For 9 crystals of space group Cmcm that contain oxygen, the density, volume per atom and band gap were calculated with PBEsol. The program used was the unnamed code. The table below shows the results.

```
crystal  density (g/cm³)  volume per atom (Å³)  band gap (eV)
H6C2SO2             1.44                   9.9            6.1
SiO2                1.86                  17.9            5.5
TiAl2O5             3.71                  10.2            3.0
NaOH                2.13                  10.4            3.0
Ga2O3               6.73                   9.2            1.5
WO3                 6.91                  13.9            1.4
TlPO4               6.29                  13.2            0.9
CaIrO3              8.37                  11.1            0.0
AlO2                3.79                   8.6            0.0
```

The table shows a tendency for the band gap to decrease as the density increases. Some crystals do not fit this tendency. Compare WO3 and AlO2. WO3 has the higher density, 6.91 g/cm³ against 3.79 g/cm³. Its band gap, however, is larger: 1.4 eV against 0.0 eV.